Crystals of space group Pmm2 that contain sulfur compared by electronic permittivity, static permittivity and mean nearest-neighbour distance

Here are 7 crystals of space group Pmm2 that contain sulfur. Their electronic permittivity, static permittivity and mean nearest-neighbour distance were calculated with PBEsol in VASP. Keep in mind that this type of calculation doesn't establish that every crystal listed can be made. Some are hypothetical.

| crystal | electronic relative permittivity | static relative permittivity | mean nearest-neighbour distance (Å) |
|---|---|---|---|
| Mg3CdTeSeS2 | 5.258 | 8 | 2.529 |
| MgCdSeS | 5.502 | 8 | 2.505 |
| ScCuSeS | 8.906 | 12 | 2.355 |
| MgZn5S6 | 5.695 | 9 | 2.330 |
| Mg3CdSeS3 | 4.774 | 8 | 2.473 |
| Mg3ZnSeS3 | 4.736 | 7 | 2.408 |
| ZrHfSO3 | 6.098 | 24 | 2.093 |

The static permittivity and the mean nearest-neighbour distance tend to move in opposite directions: higher static permittivity, smaller mean nearest-neighbour distance. Mg3CdTeSeS2 breaks the pattern relative to Mg3ZnSeS3, with a higher static permittivity (8 vs 7) but a larger mean nearest-neighbour distance (2.529 Å vs 2.408 Å). Mg3CdTeSeS2 tops the table in mean nearest-neighbour distance with 2.529 Å, while ZrHfSO3 sits at the bottom with 2.093 Å.